Table of density of states near the Fermi level, maximum atomic spin moment and substitution energy for silicon-doped crystals

The table lists 6 silicon-doped crystals with their density of states near the Fermi level, maximum atomic spin moment and substitution energy. All values were calculated with PBEsol in the unnamed code.

| crystal | crystal structure | defect | DOS within 0.4 eV of the Fermi level (states/eV per atom) | max. spin moment of an atom (μB) | substitution energy (eV) |
|---|---|---|---|---|---|
| MnRhSb | half-Heusler | Si-doped, cell of 24 atoms | 0.634 | 3.73 | 0.146 |
| FeCo2Ge | Heusler | Si-doped, cell of 32 atoms | 1.120 | 2.80 | −0.813 |
| Mn2Ge | P6_3/mmc | Si-doped, cell of 36 atoms | 0.960 | 2.14 | −0.671 |
| Mn3Al10 | P6_3/mmc | Si-doped, cell of 26 atoms | 0.520 | 1.01 | 0.252 |
| Al2CuO4 | spinel | Si-doped, cell of 28 atoms | 0.460 | 0.53 | −0.304 |
| GaCo | CsCl type | Si-doped, cell of 32 atoms | 0.608 | 0.18 | −0.476 |

The substitution energy mostly falls as the density of states near the Fermi level rises. Crystals with a higher density of states near the Fermi level usually show a lower substitution energy. Against the trend, the substitution energy of Si-doped MnRhSb is higher than that of Si-doped Al2CuO4, at 0.146 eV against −0.304 eV. This holds although the density of states near the Fermi level of Si-doped MnRhSb is higher, at 0.634 states/eV per atom against 0.460 states/eV per atom.